Computed surface energy and work function of films that contain germanium

For 19 films that contain germanium, the table reports the surface energy and work function. These are calculated values: GPAW was used with PBE throughout.

```
crystal	crystal structure	film	surface energy (J/m²)	work function (eV)
NaAlGe(100)	P4/nmm	10.5 Å	0.5	3.5
Mg5Ge(10-10)	R32	7.8 Å	0.6	3.5
ScVGe2(100)	Pmn2_1	5.6 Å	1.2	3.8
TiTaSiGe(100)	Pmn2_1	3.5 Å	1.7	4.0
SiGe2Pb3(11-20)	P3m1	6.8 Å	0.4	4.2
TiCuGe(100)	Cmcm	3.8 Å	1.5	4.2
Zn3Ge(100)	I4/mmm	8.1 Å	0.5	4.2
YAuGe(11-20)	P6_3mc	6.7 Å	1.2	4.2
Nb2GeSe(100)	Imm2	5.2 Å	1.9	4.2
Ge2SnPb3C2(11-20)	P3m1	10.3 Å	0.4	4.3
MnFeGe2(001)	P2_1	14.1 Å	1.4	4.4
NbMnGe4(100)	C2/m	16.8 Å	0.9	4.5
Ni2SiGe(010)	P2_1/m	5.1 Å	1.5	4.5
Rh2SiGe(100)	Pmn2_1	6.4 Å	1.5	4.6
NiGe(100)	Pnma	8.1 Å	1.7	4.6
Pd2SiGe(110)	P4/mmm	6.5 Å	0.6	4.6
Ge2BiSbTe5(010)	Cm	9.2 Å	0.2	4.6
NiPdGe2(110)	Pmm2	7.3 Å	0.7	4.6
CoNiSiGe(010)	Pmn2_1	16.0 Å	2.1	4.7
```

Of all crystals in the table, CoNiSiGe(010) has the highest surface energy (2.1 J/m²) and Ge2BiSbTe5(010) the lowest (0.2 J/m²). Knowing the surface energy of a crystal in this set does not tell you much about its work function. For the 4 crystals in the table that contain nickel, the surface energy averages 1.5 J/m², while the remaining crystals average 1.0 J/m².